## Table of volume per atom and density of states near the Fermi level for crystals that contain hafnium

This table gives calculated volume per atom and density of states near the Fermi level for 16 crystals that contain hafnium. The method is PBE, and the calculations were done in VASP.

| crystal | structure | volume per atom (Å³) | DOS within 0.2 eV of the Fermi level (states/eV per atom) |
|---|---|---|---|
| Hf3TiC4 | Cmmm | 12.00 | 0.14 |
| HfSi2 | Cmcm | 16.39 | 0.24 |
| ZrHfGe2 | P4/mmm | 20.30 | 0.25 |
| Hf2CN | P-3m1 | 12.17 | 0.29 |
| Hf2TaNbC4 | C2/m | 11.83 | 0.30 |
| HfTaNb2C4 | P-6m2 | 13.58 | 0.31 |
| Hf2SiC | R-3m | 15.63 | 0.36 |
| ZrHfNbN3 | P3m1 | 11.52 | 0.37 |
| HfAgS2 | R3m | 19.40 | 0.41 |
| Hf2Ti2MoN5 | R3m | 10.56 | 0.44 |
| HfWO4 | I-4m2 | 12.78 | 0.47 |
| HfTiWN3 | P3m1 | 10.50 | 0.48 |
| HfNb3Si4 | Pmm2 | 16.34 | 0.48 |
| CsHf2P2 | I4/mmm | 30.10 | 0.48 |
| HfTaO4 | P-4m2 | 10.96 | 0.68 |
| HfV3Si3Ge | Pm | 14.66 | 0.85 |

The density of states near the Fermi level ranges from 0.14 states/eV per atom for Hf3TiC4 to 0.85 states/eV per atom for HfV3Si3Ge. The density of states near the Fermi level does not follow the volume per atom in any consistent way here. Splitting the table helps here. The 5 crystals that contain carbon have a mean density of states near the Fermi level of 0.28 states/eV per atom, the others one of 0.47 states/eV per atom.